# On the distance to the site's neighbours and change in volume per atom of tin-doped crystals that contain antimony

This table holds calculated distance to the site's neighbours and change in volume per atom for 14 tin-doped crystals that contain antimony, obtained with PBEsol in the unnamed plane-wave code.

```
crystal       crystal structure                                                               defect  mean distance to neighbours (Å)  change in volume (%)
AlB5Sb6                    P3m1                                           Sn-doped, cell of 48 atoms                             2.66                   3.3
GaIn2Sb3                   P3m1                                           Sn-doped, cell of 24 atoms                             2.88                   2.5
NbGa2SbO8                    Cm                                           Sn-doped, cell of 48 atoms                             2.06                   2.3
TaGa2SbO8                  Cmmm                                           Sn-doped, cell of 48 atoms                             2.06                   1.8
AlGa2InSb4                 Pmm2  Sn-doped, −1.6% biaxial strain in the (001) plane, cell of 32 atoms                             2.83                   1.4
Al2GaIn3Sb6               P-4m2                                           Sn-doped, cell of 24 atoms                             2.87                   1.3
In3Sb2P                    P3m1                                           Sn-doped, cell of 24 atoms                             2.83                   1.0
AlGaIn2Sb3As                 Cm                                           Sn-doped, cell of 32 atoms                             2.78                   0.8
ThSb2                      Cmme  Sn-doped, +1.5% biaxial strain in the (110) plane, cell of 24 atoms                             3.25                   0.1
In7Sb3As4                    C2                                           Sn-doped, cell of 28 atoms                             2.78                   0.0
InSb                   wurtzite                                           Sn-doped, cell of 36 atoms                             2.78                  −0.1
In4SbAsP2                    Cm                                           Sn-doped, cell of 32 atoms                             2.77                  −0.1
GaSb                zinc blende                                           Sn-doped, cell of 32 atoms                             2.60                  −0.2
Ga4CdSb4Se                  R3m                                           Sn-doped, cell of 30 atoms                             2.61                  −0.3
```

Of all entries, the change in volume per atom was largest for Sn-doped AlB5Sb6 (3.3 %) and smallest for Sn-doped Ga4CdSb4Se (−0.3 %). Across the table, the distance to the site's neighbours gave no clear indication of the change in volume per atom.